Listed below are the band gap and mean nearest-neighbour distance of 14 crystals that contain scandium. All values were calculated with PBE in CP2K.

```
crystal            structure  band gap (eV)  mean nearest-neighbour distance (Å)
ScTaGe2Pb2                C2            0.0                               2.8662
ScFePd                  Imma            0.0                               2.6568
ScSi                    Cmcm            0.0                               2.6019
Sc3TlB                 Pm-3m            0.0                               2.5398
ScHfN2                P4/mmm            0.0                               2.2487
Sc4InN5               I4/mmm            0.2                               2.2385
Sc4InN5                 C2/m            0.8                               2.2287
Sc3GaN4                 C2/m            0.6                               2.2089
ScGaN2                P4/mmm            0.0                               2.2070
LaScO3      cubic perovskite            2.7                               2.2069
Sc3AlN4                 C2/m            0.3                               2.1758
Sc5Al2N7                C2/m            0.4                               2.1253
ScAlN2              I4_1/amd            0.9                               2.0469
Sc2GeSnO7                 Cm            3.4                               1.8942
```

The crystals with a larger mean nearest-neighbour distance mostly have a smaller band gap. One exception is Sc4InN5 (I4/mmm), whose mean nearest-neighbour distance (2.2385 Å) is larger than that of ScGaN2 (2.2070 Å) while its band gap (0.2 eV) is larger than that of ScGaN2 (0.0 eV). With almost equal mean nearest-neighbour distance (2.2089 Å vs. 2.2069 Å), Sc3GaN4 and LaScO3 still differ clearly in band gap (0.6 eV vs. 2.7 eV).